Density of states near the Fermi level, lattice parameter a and Fermi velocity, calculated with PBEsol in GPAW, for 9 crystals with the half-Heusler structure that contain arsenic. Values are below.

<table>
<tr><th>crystal</th><th>DOS within 0.2 eV of the Fermi level (states/eV per atom)</th><th>a (Å)</th><th>mean Fermi velocity (×10⁵ m/s)</th></tr>
<tr><td>ZnInAs</td><td>0.3</td><td>6.5027</td><td>8.534</td></tr>
<tr><td>ZnHgAs</td><td>0.6</td><td>6.4046</td><td>7.335</td></tr>
<tr><td>ZnAuAs</td><td>0.3</td><td>6.1194</td><td>7.677</td></tr>
<tr><td>PdSiAs</td><td>0.5</td><td>5.9373</td><td>6.842</td></tr>
<tr><td>HfCoAs</td><td>1.1</td><td>5.8591</td><td>1.266</td></tr>
<tr><td>NiGeAs</td><td>0.6</td><td>5.7421</td><td>6.125</td></tr>
<tr><td>GaNiAs</td><td>0.3</td><td>5.6737</td><td>6.934</td></tr>
<tr><td>NiSiAs</td><td>0.6</td><td>5.6310</td><td>5.801</td></tr>
<tr><td>FeSiAs</td><td>0.7</td><td>5.5067</td><td>3.724</td></tr>
</table>

Trend: larger lattice parameter a, higher Fermi velocity. It holds for most rows, not all. One case that does not fit: HfCoAs against GaNiAs. The lattice parameter a of HfCoAs is larger (5.8591 Å against 5.6737 Å). Its Fermi velocity is lower (1.266 ×10⁵ m/s against 6.934 ×10⁵ m/s). Largest value of lattice parameter a is for ZnInAs (6.5027 Å). Smallest is for FeSiAs (5.5067 Å).